Computed maximum atomic spin moment and maximum gap near the Fermi level for point defects in crystals that contain oxygen

For 17 point defects in crystals that contain oxygen, we calculated the maximum atomic spin moment and maximum gap near the Fermi level. The calculations used r2SCAN and were carried out in the unnamed code.

```
crystal    crystal structure                                      defect  max. spin moment of an atom (μB)  max. gap near the Fermi level (eV)
CoSO4                   Cmcm                  Cl-doped, cell of 36 atoms                              2.56                                1.21
LiLa2FeO6                R-3            O interstitial, cell of 41 atoms                              2.45                                1.10
Ni2SiO4               spinel                   S-doped, cell of 28 atoms                              1.70                                1.30
ThHf2O6                P-31m                                     16.7% N                              0.66                                2.82
Al3GaO6                   Cm  Al vacancy (site 1 of 3), cell of 29 atoms                              0.64                                4.04
Na2NiO2                 Immm                  Ga-doped, cell of 35 atoms                              0.51                                0.67
Mg2ZnO3                P-3m1                                     4.17% N                              0.51                                1.69
SnO2                  rutile                                    3.12% As                              0.47                                0.44
BaZrO3      cubic perovskite                                     4.17% P                              0.47                                1.40
MgSiO3                  Pnma                  As-doped, cell of 40 atoms                              0.34                                2.08
CaO2                    C2/c                                     12.5% Y                              0.23                                1.48
Mg3Zn2O5                R-3m                Zn vacancy, cell of 39 atoms                              0.21                                3.70
Ag3SeNO3                 R3c                  Br-doped, cell of 32 atoms                              0.21                                0.81
KPd2O3                  R-3m                  Sr-doped, cell of 48 atoms                              0.19                                0.23
TiO2                  rutile                                    6.25% Br                              0.18                                2.48
LaCuO2                  R-3m                                      25% Cd                              0.14                                1.51
In2CdO4               spinel                  Zn-doped, cell of 56 atoms                              0.12                                1.25
```

The maximum atomic spin moment is largest for Cl-doped CoSO4 (2.56 μB) and smallest for Zn-doped In2CdO4 (0.12 μB). In this table, the maximum atomic spin moment and the maximum gap near the Fermi level show no clear relation.